### Change in volume per atom, maximum atomic spin moment and maximum gap near the Fermi level across a set of zinc-doped crystals that contain oxygen

These 9 zinc-doped crystals that contain oxygen are listed with their change in volume per atom, maximum atomic spin moment and maximum gap near the Fermi level, which we calculated with r2SCAN in VASP 6.6.1.

| crystal | crystal structure | defect | change in volume (%) | max. spin moment of an atom (μB) | max. gap near the Fermi level (eV) |
|---|---|---|---|---|---|
| SnO2 | P4_2/mnm | Zn-doped, cell of 24 atoms | -0.818 | 0.241 | 1.8 |
| GaInO3 | R32 | Zn-doped, cell of 40 atoms | -1.114 | 0.102 | 2.3 |
| Sr2NiWO6 | I4/m | Zn-doped, cell of 40 atoms | 0.603 | 1.689 | 2.3 |
| MgMnO3 | R-3 | Zn-doped, cell of 40 atoms | 0.218 | 2.806 | 2.6 |
| NaNO3 | R-3c | Zn-doped, cell of 40 atoms | -2.982 | 0.084 | 3.2 |
| Li3TaO4 | I-43m | Zn-doped, cell of 32 atoms | 0.996 | 0.411 | 3.3 |
| ScAlO3 | R32 | Zn-doped, cell of 40 atoms | 1.345 | 0.119 | 4.7 |
| Al2O3 | R3m | Zn-doped, cell of 35 atoms | 1.124 | 0.115 | 4.8 |
| Al2SiO5 | Pnnm | Zn-doped, cell of 32 atoms | 1.717 | 0.238 | 4.9 |

A larger maximum gap near the Fermi level usually comes with a larger change in volume per atom here, with some exceptions. The trend fails for Zn-doped NaNO3 and Zn-doped Sr2NiWO6. Zn-doped NaNO3 leads in maximum gap near the Fermi level, 3.2 eV to 2.3 eV, and yet its change in volume per atom of -2.982 % is smaller than the 0.603 % of Zn-doped Sr2NiWO6. The maximum gap near the Fermi level spans from Zn-doped SnO2, at 1.8 eV, to Zn-doped Al2SiO5, at 4.9 eV.